# Table: maximum gap near the Fermi level and maximum atomic spin moment of molybdenum-doped crystals

For 7 molybdenum-doped crystals, the maximum gap near the Fermi level and maximum atomic spin moment were calculated with HSE06 using VASP. The results are tabulated below. The calculations started from structures already relaxed with r2SCAN.

| crystal | crystal structure | defect | max. gap near the Fermi level (eV) | max. spin moment of an atom (μB) |
|---|---|---|---|---|
| Cu2ZnSnSe4 | I-4 | Mo-doped, cell of 32 atoms | 1.077 | 1.70 |
| SrTiO3 | I4/mcm | Mo-doped, cell of 40 atoms | 1.930 | 1.47 |
| HfO2 | P2_1/c | Mo-doped, cell of 24 atoms | 3.135 | 1.69 |
| Mn3WO6 | R-3 | Mo-doped, cell of 40 atoms | 1.778 | 4.55 |
| ScTaO4 | P2/c | Mo-doped, cell of 24 atoms | 2.239 | 0.83 |
| GaP | zinc blende | Mo-doped, cell of 32 atoms | 0.827 | 0.86 |
| Cu3PSe4 | I-42m | Mo-doped, cell of 40 atoms | 0.742 | 1.01 |

Mo-doped Mn3WO6 came out with the largest maximum atomic spin moment (4.55 μB), while Mo-doped ScTaO4 had the smallest maximum atomic spin moment (0.83 μB). In this table, knowing the maximum atomic spin moment of a crystal said little about its maximum gap near the Fermi level. The maximum atomic spin moment of Mo-doped Cu2ZnSnSe4 (1.70 μB) was close to that of Mo-doped HfO2 (1.69 μB). Their maximum gap near the Fermi level still differed clearly, at 1.077 eV against 3.135 eV.